### Table of density of states near the Fermi level and work function for films that contain sodium

Using GPAW with PBE, density of states near the Fermi level and work function were computed for 10 films that contain sodium, and these values make up the table below.

```
crystal,crystal structure,film,DOS within 0.2 eV of the Fermi level (states/eV per atom),work function (eV)
NaHg(001),Cmcm,8.0 Å,0.452,2.97
Na2Au3(100),Immm,9.5 Å,0.195,3.86
BaNa9(11-20),P-6m2,5.8 Å,0.654,2.65
NaTl(110),CsCl type,16.3 Å,0.538,2.87
NaIn2(10-11),P6/mmm,13.8 Å,0.453,3.38
Na3Ga2Hg(001),–,"8 Å, Ga at the surface",0.805,3.25
Na2SeO(110),P4/mmm,6.2 Å,0.975,4.32
Na3HgPb2(001),–,"8 Å, Pb at the surface",0.393,3.36
NaYBi(100),I4/mmm,9.0 Å,0.847,3.12
NaBi(110),P4/mmm,12.2 Å,0.616,3.53
```

Of all entries, Na2SeO(110) shows the highest density of states near the Fermi level (0.975 states/eV per atom), while Na2Au3(100) shows the lowest (0.195 states/eV per atom). Within this table, work function and density of states near the Fermi level show no clear relation.